The transverse speed of sound, volume per atom and bulk modulus in this table were calculated for 15 crystals that contain strontium with MACE-MPA-0. The calculations were run in MACE.

```
crystal     structure  transverse speed of sound (km/s)  volume per atom (Å³)  bulk modulus (GPa)
Sr3Ca5         I4/mmm                             1.769                 46.86               15.44
Sr2CaSe3        P-3m1                             2.640                 29.68               44.75
Sr3GaO          Pm-3m                             2.483                 27.06               36.73
SrPbO2         P4/mmm                             2.310                 18.03               84.63
Sr2LaTaN4        C2/m                             3.296                 15.85              116.42
BaSrZrPbO6   P4_2/mmc                             3.220                 15.58              128.05
SrH2             Pnma                             2.582                 15.18               34.40
SrZrO3         P4/mbm                             4.085                 14.44              145.05
Sr3Zr2RuO9     P4/mmm                             3.813                 14.14              154.03
SrSbNO2        I4/mcm                             3.692                 13.68              135.67
SrCaC2O6          R-3                             2.992                 13.65               68.26
SrRu2PbO6       Fm-3m                             2.537                 12.78              164.72
SrCaPt6O8        Pm-3                             2.256                 12.70              181.95
SrSc2ZrO6      Pmc2_1                             3.809                 12.59              156.40
Sr3Ti2RuO9      P-3m1                             3.887                 12.40              165.80
```

Taken as a whole, the table shows a tendency for the volume per atom to be smaller in crystals whose bulk modulus is higher. For SrPbO2 (bulk modulus 84.63 GPa, volume per atom 18.03 Å³) and SrH2 (bulk modulus 34.40 GPa, volume per atom 15.18 Å³), the tendency fails: the higher bulk modulus belongs to SrPbO2, yet its volume per atom is larger.